Values of Fermi velocity, volume per atom and formation energy for crystals that contain copper

The following table covers 8 crystals that contain copper. It shows their calculated Fermi velocity, volume per atom and formation energy, obtained with PBEsol in GPAW 26.7.0. The mean atomic mass follows from the formula alone. No calculation of the crystal is needed for it.

| crystal | mean Fermi velocity (×10⁵ m/s) | volume per atom (Å³) | mean atomic mass (u) | formation energy (eV/atom) |
|---|---|---|---|---|
| TiAlCuAg (P4mm) | 3.7 | 14.8 | 61.6 | -0.168 |
| AlCu2Ag (Heusler) | 12.5 | 13.5 | 65.5 | -0.096 |
| Co2CuMo (P4/mmm) | 2.6 | 11.6 | 69.3 | 0.164 |
| NiCu2Ag (I4/mmm) | 5.7 | 12.5 | 73.4 | 0.120 |
| CoCuAg (Imm2) | 2.3 | 13.0 | 76.8 | 0.356 |
| AlCu2W (Heusler) | 2.6 | 13.3 | 84.5 | 0.308 |
| InCuAg2 (I-4m2) | 12.2 | 16.4 | 98.5 | -0.005 |
| Cu2AuSn (F-43m) | 11.0 | 15.7 | 110.7 | 0.029 |

The highest formation energy in this set belongs to CoCuAg, and the lowest formation energy belongs to TiAlCuAg. Their values are 0.356 eV/atom and -0.168 eV/atom. Compare the columns for Fermi velocity and formation energy. Where the Fermi velocity is higher, the formation energy is mostly lower. The tendency does not hold everywhere. Take InCuAg2 and TiAlCuAg. The Fermi velocity of InCuAg2 is 12.2 ×10⁵ m/s and that of TiAlCuAg is 3.7 ×10⁵ m/s, so InCuAg2 has the higher Fermi velocity. Even so, the formation energy of InCuAg2 is higher than that of TiAlCuAg, -0.005 eV/atom compared with -0.168 eV/atom.